**Calculated energy above the bulk and effective electron mass for sheets that contain tungsten**

Calculated with PBE+D3(BJ) in VASP 6.6.1, the energy above the bulk and effective electron mass of 15 sheets that contain tungsten are collected in the table below.

```
crystal            form  energy above the bulk (J/m²)  electron mass (mₑ)
WPBr       single layer                         1.014                1.40
WMo3S8         2 layers                         0.558                0.90
WMoSe4         2 layers                         0.578                0.69
WMoSeS3        2 layers                         0.577                0.67
W3Se2S4        2 layers                         0.602                0.64
W4Se7S     single layer                         0.565                0.59
W3MoSe2S6      2 layers                         0.584                0.55
WMoTeSe3   single layer                         0.574                0.54
WMo2Se2S4  single layer                         0.542                0.50
W3MoTeS7   single layer                         0.538                0.49
WMo2S6         2 layers                         0.559                0.44
WMoO4      single layer                         0.445                0.43
W4S3O5         2 layers                         0.472                0.39
W2MoS6     single layer                         0.545                0.38
WS2        single layer                         0.555                0.31
```

Where the energy above the bulk is higher, the effective electron mass tends to be larger too. Against the tendency, W3MoSe2S6 has a higher energy above the bulk than WMo3S8 (0.584 J/m² against 0.558 J/m²) and still an effective electron mass that is smaller, 0.55 mₑ against 0.90 mₑ. For WMo3S8, energy above the bulk is 0.558 J/m² and effective electron mass is 0.90 mₑ. For WS2, energy above the bulk is nearly the same at 0.555 J/m², while effective electron mass is clearly different at 0.31 mₑ.